Computed band gap and effective electron mass of selected crystals of space group P-4m2

We calculated the band gap and effective electron mass of 7 crystals of space group P-4m2 with SCAN, using VASP. The results are summarized in the table. The structures used here come from an earlier relaxation with PBEsol. The mean atomic mass in the table follows from the chemical formula alone.

| crystal | band gap (eV) | electron mass (mₑ) | mean atomic mass (u) |
|---|---|---|---|
| Cd2TeSe | 0.80 | 0.08 | 108 |
| ZrGeO4 | 1.50 | 0.28 | 38 |
| RbTiCuN2 | 1.05 | 0.44 | 45 |
| Cd4TeSeS2 | 0.85 | 0.10 | 90 |
| Si2SnCO8 | 3.74 | 0.74 | 26 |
| TiSi2SnO8 | 4.20 | 1.09 | 29 |
| HfGeO4 | 1.46 | 0.27 | 53 |

As a rule, the mean atomic mass is lower where the band gap is larger, though the trend is not strict. Compare TiSi2SnO8 with Si2SnCO8: the band gap is 4.20 eV for TiSi2SnO8 and 3.74 eV for Si2SnCO8, so TiSi2SnO8 has the larger band gap. Its mean atomic mass, however, is higher, 29 u against 26 u.

Of all entries, Cd2TeSe shows the smallest band gap, 0.80 eV, while TiSi2SnO8 shows the largest, 4.20 eV. The mean band gap is 2.73 eV among the 4 crystals that contain oxygen and 0.90 eV among those that do not.